Worked example: bulk modulus, linear thermal expansion coefficient at 300 K and Young's modulus of crystals that contain zirconium

Below you will find 11 crystals that contain zirconium, together with their bulk modulus, linear thermal expansion coefficient at 300 K and Young's modulus. These numbers were calculated using VASP and r2SCAN.

| crystal | structure | bulk modulus (GPa) | linear thermal expansion at 300 K (×10⁻⁶/K) | Young's modulus (GPa) |
|---|---|---|---|---|
| ZrSe | WC type | 126.0 | 7.9 | 194.6 |
| ZrSi | Cmcm | 149.1 | 7.4 | 238.3 |
| ZrO2 | P2_1/c | 187.3 | 5.7 | 237.5 |
| Zr2AlB6 | R-3m | 224.6 | 6.6 | 449.5 |
| ZrB2 | P6/mmm | 243.5 | 4.8 | 539.3 |
| Ba2ZrTiO6 | Fm-3m | 171.8 | 9.1 | 267.1 |
| ZrAl2B6 | R-3m | 201.4 | 9.9 | 315.4 |
| ZrNiSi | Pnma | 172.4 | 8.2 | 266.2 |
| Zr3HfO8 | I-42m | 193.6 | 12.2 | 186.5 |
| ZrPdSi | Pnma | 171.7 | 8.3 | 246.9 |
| ZrS2 | Fd-3m | 44.5 | 10.0 | 73.6 |

Broadly speaking, where the bulk modulus is higher, the Young's modulus is higher as well. Compare Zr3HfO8 with ZrPdSi. Although Zr3HfO8 has the higher bulk modulus of the two (193.6 GPa and 171.7 GPa), its Young's modulus of 186.5 GPa is lower than the 246.9 GPa of ZrPdSi. ZrO2 and Ba2ZrTiO6 form another exception: ZrO2 has the higher bulk modulus (187.3 GPa against 171.8 GPa), yet its Young's modulus of 237.5 GPa is lower than that of Ba2ZrTiO6, which is 267.1 GPa. The 3 crystals that contain boron have a mean Young's modulus of 434.7 GPa, while the rest have a mean of 213.8 GPa. The Young's modulus ranges from 73.6 GPa for ZrS2 up to 539.3 GPa for ZrB2.